This entry recorded the elastic constant C13, longitudinal speed of sound and elastic constant C12 of 9 crystals that contain oxygen. All values were calculated at the PBEsol level with VASP.

| crystal | structure | C13 (GPa) | longitudinal speed of sound (km/s) | C12 (GPa) |
|---|---|---|---|---|
| Cs2NiO2 | I4/mmm | 19 | 2.9 | 19 |
| BaWO4 | I4_1/a | 44 | 3.9 | 60 |
| Sr2NbSnO6 | P4/mmm | 55 | 6.2 | 34 |
| SrAs2O6 | P-31m | 58 | 6.4 | 110 |
| SrMnTeO6 | P312 | 61 | 5.9 | 108 |
| TaAlPb2O6 | P4/mmm | 118 | 5.9 | 112 |
| AlGa3O6 | R3 | 128 | 7.9 | 173 |
| Ce2TiO6 | P-3m1 | 161 | 6.8 | 145 |
| IrSnO4 | I4_1md | 174 | 6.2 | 49 |

The table showed a tendency for crystals of higher longitudinal speed of sound to have a higher elastic constant C12. An exception was Sr2NbSnO6: its longitudinal speed of sound of 6.2 km/s was higher than the 3.9 km/s of BaWO4, yet its elastic constant C12, 34 GPa, was lower than that of BaWO4, 60 GPa. Another exception was found for IrSnO4 and SrMnTeO6. Although IrSnO4 had the higher longitudinal speed of sound, at 6.2 km/s compared with 5.9 km/s for SrMnTeO6, its elastic constant C12 (49 GPa) was lower than that of SrMnTeO6 (108 GPa). No crystal in the table exceeded AlGa3O6 in longitudinal speed of sound, which came to 7.9 km/s, and none fell below Cs2NiO2, at 2.9 km/s.